On the longitudinal speed of sound, shear modulus, electronic permittivity and Debye temperature of crystals of space group R-3m

The following table gives the calculated longitudinal speed of sound, shear modulus, electronic permittivity and Debye temperature of 12 crystals of space group R-3m. The calculations were carried out with PBEsol in VASP.

| crystal | longitudinal speed of sound (km/s) | shear modulus (GPa) | electronic relative permittivity | elastic Debye temperature (K) |
|---|---|---|---|---|
| Al4C3 | 10.34 | 114 | 8.106 | 905 |
| YScAl2N4 | 8.94 | 128 | 8.315 | 779 |
| Mg2Al3GaO8 | 8.86 | 93 | 3.235 | 753 |
| MgGeN2 | 8.57 | 153 | 6.227 | 820 |
| ZrTiO4 | 8.34 | 99 | 7.888 | 651 |
| ZrHfO4 | 6.96 | 116 | 5.585 | 554 |
| YGaN2 | 6.13 | 46 | 9.053 | 389 |
| Ca2BrN | 5.58 | 39 | 5.096 | 400 |
| Ca2PBr | 4.80 | 24 | 5.907 | 311 |
| CsScSe2 | 3.94 | 26 | 6.963 | 247 |
| CsLaSe2 | 3.42 | 19 | 5.458 | 195 |
| CsYTe2 | 3.17 | 17 | 6.907 | 179 |

Among the crystals listed, MgGeN2 has the highest shear modulus, at 153 GPa, whereas the lowest shear modulus, 17 GPa, belongs to CsYTe2. The Debye temperature and the shear modulus are broadly related in the same sense, a higher Debye temperature usually going with a higher shear modulus. An exception is provided by Al4C3 and YScAl2N4. The Debye temperature is higher for Al4C3, at 905 K compared with 779 K, yet the shear modulus of Al4C3 is lower, at 114 GPa compared with 128 GPa. Of the crystals listed, 3 contain caesium. Their mean shear modulus is 21 GPa, against 90 GPa for the others.